# Density of states near the Fermi level and Fermi velocity of crystals that contain platinum

We use VASP 6.6.1 with r2SCAN+rVV10 to calculate the density of states near the Fermi level and Fermi velocity of 11 crystals that contain platinum. The table shows the results. The crystal structures come from an earlier relaxation with PBEsol. The formula of each crystal fixes its mean atomic mass, so this column is not a result of the calculations.

```
crystal                mean atomic mass (u)  DOS within 0.2 eV of the Fermi level (states/eV per atom)  mean Fermi velocity (×10⁵ m/s)
HfPt (Cmcm)                           186.8                                                        0.4                            4.53
AgPt3 (Cu3Au type)                    173.3                                                        0.9                            4.48
Pt2Mo (Immm)                          162.0                                                        0.6                            5.66
PtMo (Pmma)                           145.5                                                        0.6                            4.10
ZrPt (Cmcm)                           143.2                                                        0.4                            4.85
GaCuPt (half-Heusler)                 109.4                                                        0.4                            9.60
CoPtGe (half-Heusler)                 108.9                                                        0.5                            5.96
CoNiPt (P3m1)                         104.2                                                        1.0                            3.79
AlFePtRh (Pmmm)                        95.2                                                        0.6                            3.33
CoNi2Pt (R-3m)                         92.8                                                        1.1                            3.52
Fe2CoPt (Pmmm)                         91.4                                                        0.8                            3.55
```

Crystals with a higher density of states near the Fermi level tend to have a lower Fermi velocity. The trend breaks for AgPt3 and AlFePtRh. Although the density of states near the Fermi level of AgPt3 is higher (0.9 states/eV per atom, compared with 0.6 states/eV per atom for AlFePtRh), the Fermi velocity of AgPt3 is higher (4.48 ×10⁵ m/s, compared with 3.33 ×10⁵ m/s). Likewise, Pt2Mo does not follow the tendency when we compare it with HfPt. Its density of states near the Fermi level is higher, 0.6 states/eV per atom against 0.4 states/eV per atom, but its Fermi velocity is higher, 5.66 ×10⁵ m/s against 4.53 ×10⁵ m/s. The mean density of states near the Fermi level is 0.9 states/eV per atom for the 4 crystals that contain cobalt, compared with 0.6 states/eV per atom for the rest of the table.